### Films that contain lanthanum with their computed band gap, surface energy, mean nearest-neighbour distance and ionisation energy

For 6 films that contain lanthanum, the table gives the band gap, surface energy, mean nearest-neighbour distance and ionisation energy. These are calculated values, obtained with PBEsol in Quantum ESPRESSO 7.5.

```json
[
  {"crystal": "La2Si3N4O3(100)", "crystal structure": "P-42_1m", "film": "3.9 Å", "band gap (eV)": 2.65, "surface energy (J/m²)": 1.613, "mean nearest-neighbour distance (Å)": 1.7982, "ionisation energy (eV)": 4.536},
  {"crystal": "LaYSc2O6(010)", "crystal structure": "Cm", "film": "5.2 Å", "band gap (eV)": 2.83, "surface energy (J/m²)": 1.305, "mean nearest-neighbour distance (Å)": 2.0299, "ionisation energy (eV)": 4.376},
  {"crystal": "La2AlGaO6(100)", "crystal structure": "I4/m", "film": "8.1 Å", "band gap (eV)": 3.22, "surface energy (J/m²)": 1.217, "mean nearest-neighbour distance (Å)": 1.9735, "ionisation energy (eV)": 6.174},
  {"crystal": "LaAgO2(11-20)", "crystal structure": "R-3m", "film": "5.7 Å", "band gap (eV)": 2.16, "surface energy (J/m²)": 0.783, "mean nearest-neighbour distance (Å)": 2.0777, "ionisation energy (eV)": 3.856},
  {"crystal": "LaSbTe(101)", "crystal structure": "P4/nmm", "film": "7.9 Å", "band gap (eV)": 0.26, "surface energy (J/m²)": 0.689, "mean nearest-neighbour distance (Å)": 3.0588, "ionisation energy (eV)": 4.960},
  {"crystal": "LaTeF(100)", "crystal structure": "P4/nmm", "film": "10.6 Å", "band gap (eV)": 1.17, "surface energy (J/m²)": 0.635, "mean nearest-neighbour distance (Å)": 2.6524, "ionisation energy (eV)": 4.285}
]
```

Of all entries, La2AlGaO6(100) has the largest band gap (3.22 eV) and LaSbTe(101) has the smallest band gap (0.26 eV). Looking down the table, you will see that a smaller band gap mostly comes with a larger mean nearest-neighbour distance, although not in every case. There are exceptions, LaYSc2O6(010) among them. Its mean nearest-neighbour distance (2.0299 Å) is larger than that of La2Si3N4O3(100) (1.7982 Å), while its band gap (2.83 eV) is larger than that of La2Si3N4O3(100) (2.65 eV).